In this experiment the electron affinity, ionisation energy and band gap of 10 films that contain hydrogen were computed with PBE, and Quantum ESPRESSO was used for all runs. The table collects the results. Before these calculations, the crystal structures had been relaxed with PBEsol.

```
crystal         crystal structure                              film  electron affinity (eV)  ionisation energy (eV)  band gap (eV)
Sr4H7Br(001)                    –           14 Å, Br at the surface                   2.625                   5.905           3.28
LaAlH6(11-20)                R-3m                            16.1 Å                   3.123                   5.383           2.26
Si3H(111)                       –   9 Å, H-capped, H at the surface                   3.710                   4.825           1.12
Si3GeH(010)                     –  13 Å, H-capped, H at the surface                   3.845                   4.451           0.61
SrH2(001)                       –            14 Å, H at the surface                   1.209                   4.199           2.99
Ca2OsH6(111)                Fm-3m                            16.5 Å                   1.174                   3.803           2.63
Ba2PtH6(110)                 Cmce                            10.9 Å                   1.633                   3.686           2.05
BaH2(001)                    Pnma                            15.5 Å                   1.023                   3.682           2.66
Cs2HF(11-20)                 R-3m                             8.6 Å                   0.767                   3.063           2.30
Sr2MgH6(10-10)                  –             9 Å, H at the surface                   1.262                   2.835           1.57
```

In most pairs of crystals, the one with the higher ionisation energy also has the larger electron affinity. Sr4H7Br(001) and Si3GeH(010) go against this tendency: Sr4H7Br(001) has the higher ionisation energy (5.905 eV against 4.451 eV), yet its electron affinity is smaller, 2.625 eV against 3.845 eV. The ionisation energy spans from 2.835 eV for Sr2MgH6(10-10) to 5.905 eV for Sr4H7Br(001).